# Formation energy and maximum atomic spin moment of crystals that contain vanadium

This table holds calculated formation energy and maximum atomic spin moment for 17 crystals that contain vanadium. The method was PBE, and the program VASP 6.6.1. Unlike the other columns, the mean atomic mass was not calculated but derived from the formula.

```json
[
  {"crystal": "VCrCd2Pt2", "structure": "Cm", "formation energy (eV/atom)": 0.12, "mean atomic mass (u)": 119.7, "max. spin moment of an atom (μB)": 3.44},
  {"crystal": "VIr4B2P", "structure": "I4/mcm", "formation energy (eV/atom)": -0.16, "mean atomic mass (u)": 109.1, "max. spin moment of an atom (μB)": 0.90},
  {"crystal": "Ta3V3Ga5", "structure": "P6_3/mmc", "formation energy (eV/atom)": -0.12, "mean atomic mass (u)": 94.9, "max. spin moment of an atom (μB)": 0.00},
  {"crystal": "V2Ga3Cd9", "structure": "P-3m1", "formation energy (eV/atom)": 0.05, "mean atomic mass (u)": 94.5, "max. spin moment of an atom (μB)": 0.00},
  {"crystal": "VPd4Si", "structure": "Pmmn", "formation energy (eV/atom)": -0.31, "mean atomic mass (u)": 84.1, "max. spin moment of an atom (μB)": 1.35},
  {"crystal": "V4MnSb2", "structure": "I4/mcm", "formation energy (eV/atom)": -0.09, "mean atomic mass (u)": 71.7, "max. spin moment of an atom (μB)": 0.00},
  {"crystal": "Cs2Mg5V2Sn", "structure": "I4/mmm", "formation energy (eV/atom)": 0.48, "mean atomic mass (u)": 60.8, "max. spin moment of an atom (μB)": 3.08},
  {"crystal": "ScV5Ge5", "structure": "C2/m", "formation energy (eV/atom)": -0.42, "mean atomic mass (u)": 60.3, "max. spin moment of an atom (μB)": 0.01},
  {"crystal": "V2Al4Au", "structure": "Cmcm", "formation energy (eV/atom)": -0.17, "mean atomic mass (u)": 58.1, "max. spin moment of an atom (μB)": 0.00},
  {"crystal": "Ba2TiVS6", "structure": "P-3m1", "formation energy (eV/atom)": -1.53, "mean atomic mass (u)": 56.6, "max. spin moment of an atom (μB)": 0.22},
  {"crystal": "VAl4Ni15", "structure": "P4/mmm", "formation energy (eV/atom)": -0.41, "mean atomic mass (u)": 52.0, "max. spin moment of an atom (μB)": 0.27},
  {"crystal": "V4MnSi2Ge", "structure": "I4/mcm", "formation energy (eV/atom)": -0.44, "mean atomic mass (u)": 48.4, "max. spin moment of an atom (μB)": 1.54},
  {"crystal": "Ti9V4Si", "structure": "P6_3/mmc", "formation energy (eV/atom)": -0.09, "mean atomic mass (u)": 47.3, "max. spin moment of an atom (μB)": 0.00},
  {"crystal": "LuVB4", "structure": "Pbam", "formation energy (eV/atom)": -0.74, "mean atomic mass (u)": 44.9, "max. spin moment of an atom (μB)": 0.00},
  {"crystal": "Nb2V2AlB3", "structure": "P6_3/mmc", "formation energy (eV/atom)": -0.41, "mean atomic mass (u)": 43.4, "max. spin moment of an atom (μB)": 0.00},
  {"crystal": "Ca2ZrVS6", "structure": "P-3m1", "formation energy (eV/atom)": -1.33, "mean atomic mass (u)": 41.5, "max. spin moment of an atom (μB)": 0.61},
  {"crystal": "Sc2VSi2", "structure": "C2/m", "formation energy (eV/atom)": -0.65, "mean atomic mass (u)": 39.4, "max. spin moment of an atom (μB)": 0.00}
]
```

The formation energy ranges from −1.53 eV/atom for Ba2TiVS6 to 0.48 eV/atom for Cs2Mg5V2Sn. In general, the formation energy is higher where the mean atomic mass is higher. An exception is found in VIr4B2P and Cs2Mg5V2Sn: the mean atomic mass of VIr4B2P is higher (109.1 u against 60.8 u), but its formation energy of −0.16 eV/atom is lower than the 0.48 eV/atom of Cs2Mg5V2Sn. The mean atomic mass of Cs2Mg5V2Sn is 60.8 u and that of ScV5Ge5 is 60.3 u, almost equal. Their formation energy, however, differs clearly: 0.48 eV/atom against −0.42 eV/atom.